# Computed change in volume per atom, maximum gap near the Fermi level, distance to the site's neighbours and substitution energy of point defects in crystals that contain indium

All values in the table below are results of calculations with r2SCAN in the unnamed code. They give the change in volume per atom, maximum gap near the Fermi level, distance to the site's neighbours and substitution energy of 11 point defects in crystals that contain indium.

| crystal | crystal structure | defect | change in volume (%) | max. gap near the Fermi level (eV) | mean distance to neighbours (Å) | substitution energy (eV) |
|---|---|---|---|---|---|---|
| Ba3In2SeO5 | P4/mmm | P-doped, cell of 44 atoms | 0.192 | 0.25 | 3.8775 | 3.21 |
| InCuSe2 | I-42d | Bi-doped, cell of 32 atoms | 1.643 | 0.28 | 2.8193 | 1.59 |
| Al2In2Sb3As | Pm | P-doped, cell of 32 atoms | -0.648 | 0.51 | 2.5337 | 0.06 |
| InAgSe2 | I-42d | Zn-doped, cell of 32 atoms | -0.124 | 0.33 | 2.5079 | -0.09 |
| AlGaIn2As2P2 | Fmm2 | Fe-doped, cell of 32 atoms | -0.196 | 0.31 | 2.4029 | 1.93 |
| Sc3In2N5 | C2/m | Cd-doped, cell of 30 atoms | 0.332 | 2.04 | 2.3748 | 1.82 |
| CuInS2 | P-4m2 | P-doped, cell of 32 atoms | 0.153 | 0.36 | 2.3508 | 1.29 |
| In2O3 | R3m | Pb-doped, cell of 35 atoms | 1.457 | 0.67 | 2.1429 | 2.59 |
| InAlN2 | Cm | C-doped, cell of 32 atoms | 0.805 | 1.03 | 2.0811 | 3.75 |
| GaInO3 | Cm | F-doped, cell of 30 atoms | 3.540 | 1.70 | 2.0345 | 0.17 |
| YScAlInO6 | R3 | Si-doped, cell of 40 atoms | -1.008 | 3.45 | 1.8259 | 2.99 |

A larger distance to the site's neighbours goes, as a rule, with a smaller maximum gap near the Fermi level. The tendency does not hold for P-doped Al2In2Sb3As and Fe-doped AlGaIn2As2P2. With a distance to the site's neighbours of 2.5337 Å, P-doped Al2In2Sb3As exceeds Fe-doped AlGaIn2As2P2 (2.4029 Å), but the maximum gap near the Fermi level of P-doped Al2In2Sb3As, 0.51 eV, is larger than that of Fe-doped AlGaIn2As2P2, 0.31 eV. A similar distance to the site's neighbours does not imply a similar maximum gap near the Fermi level. For Cd-doped Sc3In2N5 and P-doped CuInS2 the distance to the site's neighbours is 2.3748 Å and 2.3508 Å, while the maximum gap near the Fermi level is 2.04 eV and 0.36 eV. Each defect is neutral, and its energy is computed for atoms exchanged with the pure elements.